Films that contain indium: mean nearest-neighbour distance and surface energy

The table holds mean nearest-neighbour distance and surface energy for 8 films that contain indium. The values come from PET-MAD-S 1.6 calculations run in UPET 0.3.1.

| crystal | crystal structure | film | mean nearest-neighbour distance (Å) | surface energy (J/m²) |
|---|---|---|---|---|
| In5As3P2(11-20) | R3m | 8.5 Å | 2.5665 | 0.612 |
| GaInAsP(11-20) | R3m | 8.3 Å | 2.4129 | 0.672 |
| KInTe2(101) | I4/mcm | 8.5 Å | 2.9511 | 0.372 |
| GaInAsN(11-20) | P3m1 | 7.6 Å | 2.0687 | 0.559 |
| GaInSb2(11-20) | P3m1 | 4.4 Å | 2.6529 | 0.385 |
| AlIn2Sb2As(11-20) | P3m1 | 6.6 Å | 2.6459 | 0.494 |
| InAs(110) | zinc blende | 13.1 Å | 2.6226 | 0.569 |
| AlInPt(110) | half-Heusler | 6.6 Å | 2.6027 | 1.148 |

The largest mean nearest-neighbour distance in the table belongs to KInTe2(101) (2.9511 Å), the smallest to GaInAsN(11-20) (2.0687 Å). As a rule, a larger mean nearest-neighbour distance goes with a lower surface energy, though not in every case. The tendency fails for AlInPt(110) and GaInAsN(11-20). Although AlInPt(110) has the larger mean nearest-neighbour distance (2.6027 Å against 2.0687 Å), its surface energy is higher (1.148 J/m² against 0.559 J/m²). The mean nearest-neighbour distance hardly separates InAs(110) (2.6226 Å) from AlInPt(110) (2.6027 Å). Their surface energy does: 0.569 J/m² against 1.148 J/m².